### Mean nearest-neighbour distance and density of crystals of space group Cm that contain oxygen

This report covers 8 crystals of space group Cm that contain oxygen. Their mean nearest-neighbour distance and density were obtained from PBEsol calculations carried out with GPAW.

| crystal | mean nearest-neighbour distance (Å) | density (g/cm³) |
|---|---|---|
| BaSrBi2O6 | 2.2342 | 7.69 |
| BaSrSb2O6 | 2.1485 | 6.39 |
| LaTi2SbO6 | 1.9974 | 6.10 |
| BaSrAs2O6 | 1.9549 | 5.42 |
| TaVAl2O8 | 1.8071 | 5.05 |
| MgZn2O3 | 1.9681 | 4.75 |
| BaSrP2O6 | 1.7832 | 4.20 |
| NbVO5 | 1.7582 | 4.09 |

A larger mean nearest-neighbour distance is usually found in the crystals with a higher density, although not in every case. The tendency does not hold for BaSrAs2O6 and MgZn2O3. The density of BaSrAs2O6 is higher, 5.42 g/cm³ compared with 4.75 g/cm³, but its mean nearest-neighbour distance, 1.9549 Å, is smaller than that of MgZn2O3, 1.9681 Å. In BaSrP2O6 1.7832 Å, BaSrAs2O6 1.9549 Å, BaSrSb2O6 2.1485 Å, BaSrBi2O6 2.2342 Å a single element steps down its group while the rest stays the same. The mean nearest-neighbour distance rises steadily along this series. The largest mean nearest-neighbour distance belongs to BaSrBi2O6 (2.2342 Å), the smallest mean nearest-neighbour distance to NbVO5 (1.7582 Å).